**Calculated mean nearest-neighbour distance and surface energy of films with (101) faces**

The table lists the mean nearest-neighbour distance and surface energy of 10 films with (101) faces, calculated with SevenNet-l3i5 in SevenNet.

| crystal | crystal structure | film | mean nearest-neighbour distance (Å) | surface energy (J/m²) |
|---|---|---|---|---|
| TiO2(101) | P4_2/mnm | 9.9 Å | 1.84 | 0.858 |
| CoNiSi4(101) | P4/mmm | 12.3 Å | 2.30 | 1.148 |
| NiRuSi4(101) | P4/mmm | 6.4 Å | 2.34 | 1.193 |
| Bi2SeO2(101) | I4/mmm | 11.1 Å | 2.39 | 0.387 |
| Sc2Co(101) | I4/mcm | 4.2 Å | 2.44 | 0.842 |
| CaFe2As2(101) | I4/mmm | 11.0 Å | 2.45 | 0.878 |
| SrFe2As2(101) | I4/mmm | 11.1 Å | 2.48 | 0.798 |
| La2TeO2(101) | I4/mmm | 11.8 Å | 2.54 | 0.651 |
| CuBi2(101) | I4/mcm | 6.6 Å | 2.75 | 0.263 |
| Na4SeS(101) | P4/mmm | 15.3 Å | 2.88 | 0.191 |

Among these crystals, the mean nearest-neighbour distance is largest for Na4SeS(101) and smallest for TiO2(101), at 2.88 Å and 1.84 Å respectively. The surface energy and the mean nearest-neighbour distance broadly move in opposite directions: where the surface energy is higher, the mean nearest-neighbour distance is mostly smaller. The trend does not hold everywhere. Compared with TiO2(101), NiRuSi4(101) has a higher surface energy (1.193 J/m² against 0.858 J/m²), but its mean nearest-neighbour distance is larger (2.34 Å against 1.84 Å). CaFe2As2(101) is another exception: it has the higher surface energy (0.878 J/m² against 0.387 J/m² for Bi2SeO2(101)), yet its mean nearest-neighbour distance is larger, at 2.45 Å compared with 2.39 Å. TiO2(101) and Sc2Co(101) have nearly the same surface energy (0.858 J/m² and 0.842 J/m²) but clearly different values of the mean nearest-neighbour distance: 1.84 Å and 2.44 Å.